### Mean nearest-neighbour distance, density and density of states near the Fermi level of crystals that contain molybdenum: calculated values

The mean nearest-neighbour distance, density and density of states near the Fermi level of 9 crystals that contain molybdenum were obtained from AM05 calculations performed with VASP 6.6.1 and are collected in the table.

```
crystal    structure  mean nearest-neighbour distance (Å)  density (g/cm³)  DOS within 0.2 eV of the Fermi level (states/eV per atom)
TaNbMo          P3m1                                2.751             12.3                                                       0.90
NbW2Mo          P2/m                                2.726             14.6                                                       0.41
CoMo2       fluorite                                2.449              9.2                                                       1.29
Cs2MoCl6       Fm-3m                                2.673              3.3                                                       0.75
Nb4MoC2N3      P-6m2                                2.199              8.4                                                       0.34
WMoN2           Imm2                                2.152             12.8                                                       0.50
ZrMoN2        P4/mmm                                2.205              8.3                                                       0.62
Co2MoB4         Immm                                1.922              7.6                                                       0.26
MoC2          P6_222                                2.116              7.8                                                       0.35
```

The mean nearest-neighbour distance and the density of states near the Fermi level are found to rise together in most cases. NbW2Mo goes against this: its mean nearest-neighbour distance is larger than that of CoMo2 (2.726 Å against 2.449 Å), yet its density of states near the Fermi level is lower (0.41 states/eV per atom against 1.29 states/eV per atom). The extremes of the mean nearest-neighbour distance are given by TaNbMo with 2.751 Å at the upper end and by Co2MoB4 with 1.922 Å at the lower end. For TaNbMo and NbW2Mo, the mean nearest-neighbour distance is nearly identical (2.751 Å and 2.726 Å), but the density of states near the Fermi level differs markedly (0.90 states/eV per atom and 0.41 states/eV per atom).